The table lists the shear modulus, maximum zone-centre phonon frequency without LO shift and elastic constant C12 of 13 crystals of two elements, all calculated with MACE-MPA-0 in MACE.

| crystal | structure | shear modulus (GPa) | max. phonon at Γ, no LO shift (cm⁻¹) | C12 (GPa) |
|---|---|---|---|---|
| PtMo2 | R32 | 85.2 | 132.30 | 219.99 |
| ThCu2 | P6/mmm | 31.6 | 176.62 | 84.72 |
| CoAg3 | P-6m2 | 32.9 | 181.64 | 96.09 |
| ThNi2 | cubic Laves | 19.8 | 191.89 | 98.88 |
| GaSb | wurtzite | 26.5 | 202.71 | 35.66 |
| Cr7Mo6 | R-3m | 70.0 | 205.34 | 145.63 |
| TaCu5 | R-3c | 41.5 | 209.13 | 154.70 |
| Fe3Pt | Cu3Au type | 48.0 | 211.12 | 155.92 |
| MgSc | CsCl type | 30.1 | 253.35 | 40.69 |
| Ge7Pb | P3m1 | 29.2 | 258.69 | 42.41 |
| Al2Ni | antifluorite | 51.6 | 302.06 | 76.06 |
| TiAl3 | I4/mmm | 86.3 | 335.34 | 118.31 |
| Si3P4 | P-43m | 37.0 | 438.58 | 55.29 |

The elastic constant C12 and the shear modulus largely go together: a higher elastic constant C12 usually comes with a higher shear modulus. ThNi2 and Si3P4 provide a counterexample. The elastic constant C12 of ThNi2 is higher (98.88 GPa against 55.29 GPa), but the shear modulus of ThNi2 is lower (19.8 GPa against 37.0 GPa). The same departure appears when Fe3Pt is set against TiAl3, since Fe3Pt has the higher elastic constant C12 of the two (155.92 GPa versus 118.31 GPa) while its shear modulus is lower, at 48.0 GPa as opposed to 86.3 GPa. Among these crystals, ThNi2 has the lowest shear modulus, 19.8 GPa, and TiAl3 the highest, 86.3 GPa.